**Crystals that contain antimony: formation energy and bulk modulus**

The table below lists the formation energy and bulk modulus of 9 crystals that contain antimony, all calculated with LDA in SIESTA 5.4.2.

| crystal | structure | formation energy (eV/atom) | bulk modulus (GPa) |
|---|---|---|---|
| Zr4CoIr3Sb4 | P-43m | -0.8659 | 175.9 |
| Na3Sb | P6_3/mmc | -0.4837 | 23.1 |
| Sn2SbCl | P-6m2 | -0.4144 | 44.9 |
| AlGa3SbP3 | P3m1 | -0.2680 | 74.1 |
| Mg3Sb | Cu3Au type | -0.2205 | 49.5 |
| BiSbTe3 | P2/m | -0.1738 | 44.0 |
| InAlSb2 | P-4m2 | -0.1230 | 52.5 |
| AlGa2InSb4 | Cm | -0.1043 | 52.4 |
| AlTlSb2 | P-4m2 | 0.0303 | 46.8 |

AlTlSb2 has the highest formation energy in the table (0.0303 eV/atom), and Zr4CoIr3Sb4 has the lowest formation energy (-0.8659 eV/atom). There's no clear trend linking the bulk modulus to the formation energy among these crystals. For the 4 crystals that contain aluminium, the mean formation energy is -0.1163 eV/atom. For all the others it is -0.4317 eV/atom.

Bear in mind that some of these crystals exist only on paper, and calculations like these don't show which ones can be made.